**The minimum direct gap, volume per atom and effective hole mass of crystals of three elements**

The table lists the minimum direct gap, volume per atom and effective hole mass of 19 crystals of three elements. The values were calculated with r2SCAN in VASP. Unlike the other values, the mean atomic mass follows directly from the formula.

| crystal | structure | minimum direct gap (eV) | volume per atom (Å³) | hole mass (mₑ) | mean atomic mass (u) |
|---|---|---|---|---|---|
| HfSnO4 | Pmma | 3.692 | 20.25 | 3.94 | 60.2 |
| Cs3CuS | P6_3/mmc | 2.017 | 53.62 | 3.42 | 98.9 |
| NaPF4 | R-3m | 3.412 | 11.82 | 3.30 | 21.7 |
| Al2BiSe4 | P4/nnc | 2.687 | 27.94 | 1.87 | 82.7 |
| Ca2HfO4 | Pbam | 4.399 | 13.11 | 1.53 | 46.1 |
| Y2Si2O7 | Fd-3m | 5.650 | 10.11 | 1.49 | 31.5 |
| Lu2Si2O7 | Fd-3m | 5.863 | 9.83 | 1.34 | 47.1 |
| LiTaO3 | Fd-3m | 3.630 | 13.77 | 1.31 | 47.2 |
| RbLiS | P4/nmm | 3.534 | 23.48 | 1.15 | 41.5 |
| LiAuCl2 | R-3m | 1.935 | 19.20 | 0.95 | 68.7 |
| Al4InN5 | R-3m | 3.846 | 9.09 | 0.83 | 29.3 |
| Ba2HfSe4 | I4/mmm | 1.031 | 31.14 | 0.77 | 109.9 |
| SrIn2Se4 | Cccm | 2.304 | 29.83 | 0.71 | 90.4 |
| Hf2TiO6 | P-3m1 | 2.387 | 10.18 | 0.70 | 55.6 |
| ZrSnS4 | Pc | 0.996 | 21.26 | 0.64 | 56.4 |
| TiRhSb | half-Heusler | 1.835 | 18.99 | 0.64 | 90.8 |
| Sc2AlN3 | Immm | 2.039 | 10.48 | 0.41 | 26.5 |
| B3SbAs2 | Imm2 | 1.569 | 15.11 | 0.22 | 50.7 |
| ZnSnN2 | P2_1/c | 0.477 | 14.17 | 0.21 | 53.0 |

The minimum direct gap and the effective hole mass tend to rise together. A larger minimum direct gap usually goes with a larger effective hole mass. Al4InN5 and Cs3CuS are an exception. Al4InN5 has the larger minimum direct gap (3.846 eV against 2.017 eV). Yet its effective hole mass is smaller, at 0.83 mₑ against 3.42 mₑ.

Cs3CuS and Sc2AlN3 have nearly the same minimum direct gap, 2.017 eV and 2.039 eV. Their effective hole mass differs clearly, at 3.42 mₑ and 0.41 mₑ. Of the crystals in the table, HfSnO4 has the largest effective hole mass, at 3.94 mₑ. ZnSnN2 has the smallest, at 0.21 mₑ.